Maximum atomic spin moment and gap between filled and empty levels of lead-doped crystals

Listed below are the maximum atomic spin moment and gap between filled and empty levels of 9 lead-doped crystals, as calculated with r2SCAN in the unnamed code. The geometries come from an earlier relaxation with PBEsol.

```json
[
  {"crystal": "AlGaO3", "crystal structure": "Cm", "defect": "Pb-doped, cell of 30 atoms", "max. spin moment of an atom (μB)": 0.2, "gap between filled and empty levels (eV)": 0.107},
  {"crystal": "AgMo2BiO8", "crystal structure": "I-4", "defect": "Pb-doped, cell of 48 atoms", "max. spin moment of an atom (μB)": 0.1, "gap between filled and empty levels (eV)": 0.000},
  {"crystal": "AlGa2SbP2", "crystal structure": "Imm2", "defect": "Pb-doped, −2.25% biaxial strain in the (001) plane, cell of 30 atoms", "max. spin moment of an atom (μB)": 0.1, "gap between filled and empty levels (eV)": 0.000},
  {"crystal": "CuSnF6", "crystal structure": "P-1", "defect": "Pb-doped, cell of 32 atoms", "max. spin moment of an atom (μB)": 0.8, "gap between filled and empty levels (eV)": 0.610},
  {"crystal": "Sc3Ga2InN6", "crystal structure": "Cm", "defect": "Pb-doped, cell of 48 atoms", "max. spin moment of an atom (μB)": 0.1, "gap between filled and empty levels (eV)": 0.056},
  {"crystal": "ScInSi2O7", "crystal structure": "C2", "defect": "Pb-doped, cell of 44 atoms", "max. spin moment of an atom (μB)": 0.2, "gap between filled and empty levels (eV)": 0.442},
  {"crystal": "Al3Ga2InN6", "crystal structure": "Cm", "defect": "Pb-doped, cell of 48 atoms", "max. spin moment of an atom (μB)": 0.2, "gap between filled and empty levels (eV)": 0.158},
  {"crystal": "Al3GaO6", "crystal structure": "Cm", "defect": "Pb-doped, cell of 30 atoms", "max. spin moment of an atom (μB)": 0.2, "gap between filled and empty levels (eV)": 0.183},
  {"crystal": "Al2GaInO6", "crystal structure": "Cm", "defect": "Pb-doped, cell of 40 atoms", "max. spin moment of an atom (μB)": 0.3, "gap between filled and empty levels (eV)": 0.130}
]
```

Crystals with a larger maximum atomic spin moment mostly have a larger gap between filled and empty levels as well, though the rule does not hold for every pair. Not every pair follows this. Pb-doped Al2GaInO6 has a larger maximum atomic spin moment than Pb-doped ScInSi2O7, 0.3 μB against 0.2 μB, yet its gap between filled and empty levels is smaller: 0.130 eV against 0.442 eV. Of the entries, 6 contain gallium. Their mean gap between filled and empty levels is 0.106 eV, while the remaining crystals average 0.351 eV.